Below are the calculated formation energy, mean nearest-neighbour distance and density of 7 crystals of space group Pm-3m. The calculations used PBEsol as implemented in VASP. The mean atomic mass is not a result of the calculations, but follows directly from the chemical formula.

```
crystal   formation energy (eV/atom)  mean nearest-neighbour distance (Å)  mean atomic mass (u)  density (g/cm³)
Mg3ZnS4                        −1.25                                 2.57                 33.32             3.26
TiN                            −0.85                                 2.04                 30.94             4.51
Cr3CuN                         −0.16                                 2.03                 46.71             7.40
CoNi3H4                        −0.10                                 1.83                 29.88             8.07
GaIn3Sb4                        0.03                                 2.98                112.65             7.05
SiBi7                           0.20                                 3.16                186.37             9.80
MgAg3C                          0.52                                 2.32                 71.99             7.62
```

Of all the entries, SiBi7 reaches the largest mean nearest-neighbour distance and CoNi3H4 the smallest, with 3.16 Å and 1.83 Å respectively. In most pairs of crystals, the one with the higher mean atomic mass also has the larger mean nearest-neighbour distance. The comparison of Cr3CuN with Mg3ZnS4 runs against the tendency: the mean atomic mass of Cr3CuN is higher (46.71 u against 33.32 u), whereas its mean nearest-neighbour distance is smaller (2.03 Å against 2.57 Å).